# Calculated band gaps of crystals that contain indium

Please find below the band gaps of 9 crystals that contain indium, which I calculated with HSE06 in VASP 6.6.1. All structures had first been relaxed with LDA, and the calculations were made on those. The column for mean atomic mass requires no calculation, since it follows from the formula.

```
crystal           mean atomic mass (u)  band gap (eV)
YSc2InO6 (R3)                       39           5.47
AlInO3 (R32)                        38           4.42
Al3InN4 (Pm-3m)                     31           3.36
InAlN2 (R-3m)                       42           3.35
ScInCu2O4 (C2/m)                    44           2.64
YInN2 (P3m1)                        58           1.62
YSc6InN8 (Pm)                       37           1.22
InAgAsI (R3m)                      106           1.06
GaInBiAs (P3m1)                    117           0.00
```

The mean atomic mass and the band gap tend to move in opposite directions: crystals with a higher mean atomic mass mostly show a smaller band gap. For InAlN2 and YSc6InN8 the tendency is reversed. The mean atomic mass is 42 u for InAlN2 and 37 u for YSc6InN8, while the band gap is 3.35 eV and 1.22 eV, so that the band gap of InAlN2 is larger despite its higher mean atomic mass. The largest band gap belongs to YSc2InO6 (5.47 eV), and the smallest band gap to GaInBiAs (0.00 eV).